Results for sheets that contain sulfur: mean nearest-neighbour distance, minimum direct gap and effective electron mass

The table below collects the mean nearest-neighbour distance, minimum direct gap and effective electron mass of 10 sheets that contain sulfur, all of which were calculated with r2SCAN+D3(BJ) in the unnamed plane-wave code.

| crystal | form | mean nearest-neighbour distance (Å) | minimum direct gap (eV) | electron mass (mₑ) |
|---|---|---|---|---|
| Ga2SeS | single layer | 2.362 | 2.7 | 0.33 |
| GaS | 3 layers | 2.326 | 2.6 | 0.49 |
| GaInS2 | 2 layers | 2.429 | 1.9 | 0.22 |
| Cu2SO4 | 3 layers | 1.595 | 1.9 | 0.77 |
| Mo2SeS3 | single layer | 2.420 | 1.7 | 0.46 |
| In2SeS | 2 layers | 2.583 | 1.7 | 0.21 |
| SiSeS | 2 layers | 2.368 | 1.6 | 0.26 |
| InS | 3 layers | 2.523 | 1.5 | 0.22 |
| Hg3AsSe3SI | 3 layers | 2.510 | 1.0 | 0.26 |
| ZrHf2TiS8 | 2 layers | 2.496 | 0.9 | 0.60 |

Broadly speaking, the mean nearest-neighbour distance falls as the effective electron mass rises in this set, so that crystals with a larger effective electron mass mostly show a smaller mean nearest-neighbour distance. The comparison between ZrHf2TiS8 and Ga2SeS does not fit this picture. The effective electron mass of ZrHf2TiS8 is 0.60 mₑ, larger than the 0.33 mₑ of Ga2SeS, but the mean nearest-neighbour distance of ZrHf2TiS8 is larger, at 2.496 Å compared with 2.362 Å. A further exception is found for Hg3AsSe3SI and GaInS2. Of the two, Hg3AsSe3SI has the larger effective electron mass (0.26 mₑ against 0.22 mₑ), yet its mean nearest-neighbour distance of 2.510 Å is larger than the 2.429 Å of GaInS2. Within this set, Cu2SO4 has the largest effective electron mass, at 0.77 mₑ, whereas In2SeS has the smallest effective electron mass, at 0.21 mₑ.